Calculated Grüneisen parameter and elastic constant C44 of crystals of space group P6_3/mmc

Using UPET with PET-OMAD-S, we obtained the Grüneisen parameter and elastic constant C44 of 11 crystals of space group P6_3/mmc, listed below. We list the mean atomic mass for reference. It follows from the formula.

| crystal | mean atomic mass (u) | Grüneisen parameter at 300 K | C44 (GPa) |
|---|---|---|---|
| KCuTe | 77 | 1.361 | 12.71 |
| Li3As | 24 | 1.125 | 19.99 |
| NaNbS2 | 45 | 1.321 | 42.76 |
| Li3P | 13 | 1.099 | 23.70 |
| BaAgBi | 151 | 1.815 | 20.20 |
| GaAgO2 | 52 | 1.316 | 13.88 |
| KNbS2 | 49 | 1.326 | 43.95 |
| BaAgSb | 122 | 1.764 | 24.16 |
| TiBeSi | 28 | 1.037 | 122.61 |
| LiNbS2 | 41 | 1.313 | 47.05 |
| ZrOs2 | 157 | 1.982 | 63.07 |

As a general tendency, the Grüneisen parameter is larger in crystals whose mean atomic mass is higher. An exception appears for GaAgO2 and NaNbS2, where GaAgO2 has the higher mean atomic mass (52 u against 45 u) but a smaller Grüneisen parameter (1.316 against 1.321). Down a single group of the periodic table, the Grüneisen parameter climbs step by step: LiNbS2 1.313, NaNbS2 1.321, KNbS2 1.326.